### The defect formation energy and density of states near the Fermi level of arsenic vacancies

Calculations with VASP at the PBEsol level furnish the defect formation energy and density of states near the Fermi level of the 9 arsenic vacancies collected in the following table.

| crystal | crystal structure | defect | defect formation energy (eV) | DOS within 0.4 eV of the Fermi level (states/eV per atom) |
|---|---|---|---|---|
| ZnSnSbAs | R3m | As vacancy, cell of 27 atoms | 1.26 | 0.14 |
| Cu2As | P4/nmm | As vacancy, cell of 23 atoms | 1.53 | 0.32 |
| BaPd2As2 | P4/mmm | As vacancy, cell of 29 atoms | 1.72 | 0.46 |
| ScAl2As3 | P-6m2 | As vacancy (next to 6 Al), cell of 23 atoms | 1.84 | 0.34 |
| NbSiAs | P4/nmm | As vacancy, cell of 23 atoms | 2.91 | 0.33 |
| ScAs | rock salt | As vacancy, cell of 31 atoms | 3.05 | 0.26 |
| NbMoAs2 | P-3m1 | As vacancy (site 2 of 2), cell of 31 atoms | 3.37 | 0.57 |
| Ta5As4 | I4/m | As vacancy, cell of 26 atoms | 3.47 | 0.40 |
| TiAs | P6_3/mmc | As vacancy (site 1 of 2), cell of 31 atoms | 3.61 | 0.65 |

The density of states near the Fermi level is highest for the As vacancy in TiAs, with 0.65 states/eV per atom, and lowest for the As vacancy in ZnSnSbAs, with 0.14 states/eV per atom. A higher defect formation energy tends to accompany a higher density of states near the Fermi level in this table. Compare the As vacancy in ScAs with the As vacancy in BaPd2As2. With 3.05 eV against 1.72 eV, the As vacancy in ScAs has a higher defect formation energy, yet its density of states near the Fermi level of 0.26 states/eV per atom is lower than the 0.46 states/eV per atom of the As vacancy in BaPd2As2.

In what follows the defects carry no charge, and the pure elements serve as the reference for atoms added or removed.